# Computed volumes per atom across crystals of three elements

Using GPAW with r2SCAN, we calculated the volumes per atom of 14 crystals of three elements. The results are tabulated here. Unlike the other columns, the mean atomic mass comes from the formula alone.

```
crystal   structure  mean atomic mass (u)  volume per atom (Å³)
AlInO3     P6_3/mmc                  38.0                  10.9
TiSi3C4       P-4m2                  22.5                  11.1
Co3PtSi8       Cmmm                  49.7                  13.4
MgGaCu2       I-4m2                  55.3                  14.1
Al8Cu3Ag       C222                  42.9                  15.2
Ti5Se2S2       C2/m                  51.3                  17.3
CsIO3           R3m                  61.6                  20.7
LiPSe2           Cm                  49.0                  20.7
In2AsN       Pmn2_1                  79.6                  21.0
CdSiP2        I-42d                  50.6                  21.3
MgIn2S4      spinel                  54.6                  22.5
MnCdS2           Cm                  57.9                  23.4
AlBSb2         P3m1                  70.3                  23.5
Cs3BiCl6      Fm-3m                  82.0                  41.7
```

A higher mean atomic mass mostly goes with a larger volume per atom, though not in every case. For MgGaCu2 and LiPSe2, the trend is reversed: 55.3 u against 49.0 u in mean atomic mass, but 14.1 Å³ against 20.7 Å³ in volume per atom, so the volume per atom of MgGaCu2 is smaller. CsIO3 and MgIn2S4 also deviate from this trend. Although CsIO3 has the higher mean atomic mass (61.6 u against 54.6 u for MgIn2S4), its volume per atom is smaller, at 20.7 Å³ compared with 22.5 Å³. The largest volume per atom in the table belongs to Cs3BiCl6 (41.7 Å³), the smallest to AlInO3 (10.9 Å³).